Computed formation energy and volume per atom for crystals of four elements

I calculated the formation energy and volume per atom of 16 crystals of four elements with PBE in GPAW 26.7.0 and list the results in the table below. I list the mean atomic mass for reference. It follows from the chemical formula rather than from the calculations.

| crystal | structure | formation energy (eV/atom) | volume per atom (Å³) | mean atomic mass (u) |
|---|---|---|---|---|
| Ge2Sn2Te3Se | P4/mmm | −0.1759 | 28.8 | 105.56 |
| NbV2MoO8 | Cmmm | −2.2754 | 10.9 | 34.89 |
| Sr2HfTiO6 | Amm2 | −3.1962 | 13.5 | 49.76 |
| CdHg3Te3S | Pmm2 | −0.2456 | 33.9 | 141.13 |
| Si4GeSnO12 | C2 | −2.2631 | 14.2 | 27.54 |
| Cs2ZrNi3F12 | R-3m | −2.5270 | 17.0 | 42.28 |
| Ba2TiMoO6 | Fm-3m | −2.7096 | 13.3 | 51.45 |
| CaLiAlF6 | P312 | −3.5447 | 12.2 | 20.89 |
| Mg4SiGeO8 | P3m1 | −2.4819 | 11.1 | 23.28 |
| BaZrFe4P4 | C2/m | −0.6622 | 14.9 | 57.58 |
| V2ZnCdO7 | C2 | −1.9389 | 13.5 | 35.61 |
| KInSO | Pmm2 | −1.1085 | 24.7 | 50.49 |
| BaCaZr2O6 | Amm2 | −3.2335 | 14.7 | 45.59 |
| Nb2Mo2Se5S | Pm | −0.7006 | 19.5 | 80.46 |
| CrCu2SnS4 | I-42m | −0.3561 | 20.7 | 53.25 |
| Hf2Ti3NbC6 | C2/m | −0.8618 | 11.2 | 55.46 |

I find the largest volume per atom for CdHg3Te3S and the smallest for NbV2MoO8, at 33.9 Å³ and 10.9 Å³ respectively. As a rule, though not without exceptions, the crystals with a higher mean atomic mass are also those whose volume per atom is larger.

Compare Hf2Ti3NbC6 and Cs2ZrNi3F12. The mean atomic mass of Hf2Ti3NbC6 is higher (55.46 u against 42.28 u), but its volume per atom is smaller (11.2 Å³ against 17.0 Å³), contrary to the tendency. The tendency fails as well for BaZrFe4P4 against KInSO: the mean atomic mass is higher for BaZrFe4P4 (57.58 u vs. 50.49 u), but the volume per atom of BaZrFe4P4 is smaller (14.9 Å³ vs. 24.7 Å³). Among the crystals, 4 contain sulfur. Their mean volume per atom is 24.7 Å³, compared with 14.6 Å³ for the others. A nearly identical mean atomic mass (49.76 u for Sr2HfTiO6, 50.49 u for KInSO) does not imply a similar volume per atom: the values are 13.5 Å³ and 24.7 Å³.